## Computed minimum optical phonon frequency and maximum zone-centre phonon frequency without LO shift across crystals of space group I4mm that contain oxygen

This page gives calculated minimum optical phonon frequency and maximum zone-centre phonon frequency without LO shift for 11 crystals of space group I4mm that contain oxygen. The calculations were done in MACE 0.3.16 at the MACE-MPA-0 level. The mean atomic mass in the table comes straight from the formula, not from the calculations.

```
crystal     min. optical phonon at Γ (cm⁻¹)  max. phonon at Γ, no LO shift (cm⁻¹)  mean atomic mass (u)
HfTiPb3O7                              -164                                 660.4                    80
SrCdOsO4                               -105                                 768.5                    65
Ba3NbRhO7                               -67                                 618.1                    60
SrLuGaO4                               -112                                 707.7                    57
La3ScCl4O4                              -33                                 562.5                    56
WSnO5                                  -154                                 929.4                    55
BaSrNbO4                                 36                                 502.2                    55
SrLaGaO4                                 74                                 597.0                    51
WGeO5                                  -165                                 952.0                    48
VWO5                                   -277                                 914.2                    45
WSiO5                                  -192                                 999.8                    42
```

On the whole, the maximum zone-centre phonon frequency without LO shift and the minimum optical phonon frequency move in opposite directions: a higher maximum zone-centre phonon frequency without LO shift tends to come with a lower minimum optical phonon frequency. SrCdOsO4 and HfTiPb3O7 go the other way. Although the maximum zone-centre phonon frequency without LO shift of SrCdOsO4 (768.5 cm⁻¹) is higher than that of HfTiPb3O7 (660.4 cm⁻¹), the minimum optical phonon frequency of SrCdOsO4 (-105 cm⁻¹) is higher than that of HfTiPb3O7 (-164 cm⁻¹). The minimum optical phonon frequency increases steadily as we step down the group: WSiO5 -192 cm⁻¹, WGeO5 -165 cm⁻¹, WSnO5 -154 cm⁻¹. The mean minimum optical phonon frequency is -197 cm⁻¹ for the 4 crystals that contain tungsten and -53 cm⁻¹ for all other crystals in the table. Where a phonon frequency in the table is negative, read it as imaginary. It tells us the structure isn't stable in this form. Whether all of these crystals can be made is not something these calculations show, and a few of them exist only on paper.